Calculated values of maximum gap near the Fermi level and maximum atomic spin moment for point defects in crystals that contain nitrogen

We calculate the maximum gap near the Fermi level and maximum atomic spin moment of 16 point defects in crystals that contain nitrogen with r2SCAN in GPAW, and the table below gives the results. We relax the crystal structures with PBEsol before these calculations.

```
crystal    crystal structure                                      defect  max. gap near the Fermi level (eV)  max. spin moment of an atom (μB)
Si3N4                  I-43d                  Al-doped, cell of 28 atoms                                 4.6                             0.038
Hf3N4                  Fd-3m    far pair of Al dopants, cell of 28 atoms                                 1.5                             0.059
LaBN2                    P-1            B interstitial, cell of 25 atoms                                 0.6                             0.083
Al2Ga3N5                  Cm                  Cd-doped, cell of 30 atoms                                 2.6                             0.083
GaAlN2                   R3m                  Pb-doped, cell of 28 atoms                                 1.8                             0.123
GaAl3N4                Pm-3m            N interstitial, cell of 33 atoms                                 1.6                             0.130
AlB2N3                  P3m1                                      25% Si                                 2.4                             0.164
AlGa4InN6                 Cm            N interstitial, cell of 37 atoms                                 0.5                             0.255
GaInN2                 P-4m2                In vacancy, cell of 31 atoms                                 0.2                             0.257
Si5GeN8                  I-4  Si vacancy (site 2 of 2), cell of 27 atoms                                 2.6                             0.261
AlGa5N6                   Cm  Ga vacancy (site 4 of 5), cell of 35 atoms                                 1.7                             0.269
Si3Ge3N8                R-3m  Ge vacancy (4-fold site), cell of 27 atoms                                 1.8                             0.274
GaN                 wurtzite                Ga vacancy, cell of 35 atoms                                 1.5                             0.277
Ge3N4                  I-43d                Ge vacancy, cell of 27 atoms                                 0.8                             0.295
SiGe5N8                  I-4  Ge vacancy (site 2 of 2), cell of 27 atoms                                 1.3                             0.296
Si2N2O                Cmc2_1                                       25% P                                 3.2                             0.307
```

We find no clear link between maximum gap near the Fermi level and maximum atomic spin moment here. We split the table into the 5 crystals that contain silicon and the others. The mean maximum gap near the Fermi level is 2.7 eV for the first group and 1.4 eV for the second. Al-doped Si3N4 has the largest maximum gap near the Fermi level in the table, 4.6 eV, and the In vacancy in GaInN2 has the smallest maximum gap near the Fermi level, 0.2 eV.